Results for crystals of space group P4/mmm: band gaps

Below you will find band gaps of 8 crystals of space group P4/mmm. The numbers come from MS2 calculations run in GPAW. We did not relax the structures in this step. That had already been done with r2SCAN. The mean atomic mass in the table is not a calculated result. It follows directly from the formula.

```
crystal,band gap (eV),mean atomic mass (u)
CaHfAl2O6,2.368,36.9
BaHfAl2O6,2.228,46.6
HfW,0.000,181.2
CdCu,0.000,88.0
Lu2Ga8Co,0.000,87.9
SrHfAl2O6,2.324,41.6
MgHfAl2O6,2.489,35.3
Cd2TeSe,0.000,107.8
```

The series MgHfAl2O6 2.489 eV, CaHfAl2O6 2.368 eV, SrHfAl2O6 2.324 eV, BaHfAl2O6 2.228 eV swaps one element for the next one down its group, and the band gap goes down each time. In most cases a larger band gap goes along with a lower mean atomic mass.